For 12 crystals of space group F-43m that contain silicon, we calculate the mean nearest-neighbour distance and density with PET-OMat-S, running the calculations in UPET, and collect the results in the table below. The mean atomic mass is simple arithmetic on the formula, not an output of the calculations.

```
crystal    mean nearest-neighbour distance (Å)  density (g/cm³)  mean atomic mass (u)
Ti2CoSi                                  2.606              5.6                    46
MnFeRhSi                                 2.508              8.3                    60
Mn2NiSi                                  2.450              7.2                    49
VFeCoSi                                  2.448              7.1                    48
Fe2NiSi                                  2.440              7.4                    50
Fe2CoSi                                  2.430              7.5                    50
MnFeCoSi                                 2.424              7.5                    49
Mg4SiPbO8                                1.912              4.9                    33
Zn4SiSnO8                                1.901              5.7                    38
Mg4SiGeO8                                1.833              3.9                    23
WSiO4                                    1.680              3.3                    46
SiGeO4                                   1.634              2.4                    27
```

Crystals with a higher mean atomic mass mostly have a higher density as well. Compare WSiO4 with Mg4SiPbO8. The mean atomic mass is higher for WSiO4, 46 u against 33 u, and still the density of WSiO4 is lower: 3.3 g/cm³ against 4.9 g/cm³.

Why is WSiO4 less dense than Mg4SiPbO8 when its atoms are heavier? Its volume per atom of 23.2 Å³ exceeds the 11.1 Å³ of Mg4SiPbO8, and since density is mean atomic mass divided by volume per atom, this accounts for it. The 5 crystals that contain oxygen have a mean density of 4.0 g/cm³, while the others average 7.2 g/cm³.